## Table of elastic constant C12, elastic constant C13 and maximum zone-centre phonon frequency without LO shift for crystals of space group P4/mmm

We calculated the elastic constant C12, elastic constant C13 and maximum zone-centre phonon frequency without LO shift of 6 crystals of space group P4/mmm with PET-MAD-S 1.6. The calculations were run in UPET 0.3.1, and the results are collected in the table below.

```
crystal     C12 (GPa)  C13 (GPa)  max. phonon at Γ, no LO shift (cm⁻¹)
Cs2GeSnBr6         10      10.00                                 156.6
K2ZrWSe6           27      27.52                                 243.9
K2ZrWS6            37      31.38                                 416.0
AlTlAs2            40      33.58                                 248.9
K2ZrWO6            91      54.30                                 858.7
Cu2ClF             68      72.71                                 314.8
```

The highest maximum zone-centre phonon frequency without LO shift in the table belongs to K2ZrWO6 (858.7 cm⁻¹). The lowest maximum zone-centre phonon frequency without LO shift belongs to Cs2GeSnBr6 (156.6 cm⁻¹). The maximum zone-centre phonon frequency without LO shift and the elastic constant C12 tend to go together here. Where the maximum zone-centre phonon frequency without LO shift is higher, the elastic constant C12 is mostly higher as well. One exception is K2ZrWS6. Its maximum zone-centre phonon frequency without LO shift is higher than that of AlTlAs2 (416.0 cm⁻¹ against 248.9 cm⁻¹), yet its elastic constant C12 is lower (37 GPa against 40 GPa). Averaged over the 3 crystals that contain potassium, the maximum zone-centre phonon frequency without LO shift is 506.2 cm⁻¹, compared with 240.1 cm⁻¹ for the rest.

Whether all of these crystals can be prepared is not something these calculations can answer. Some are known only from calculations.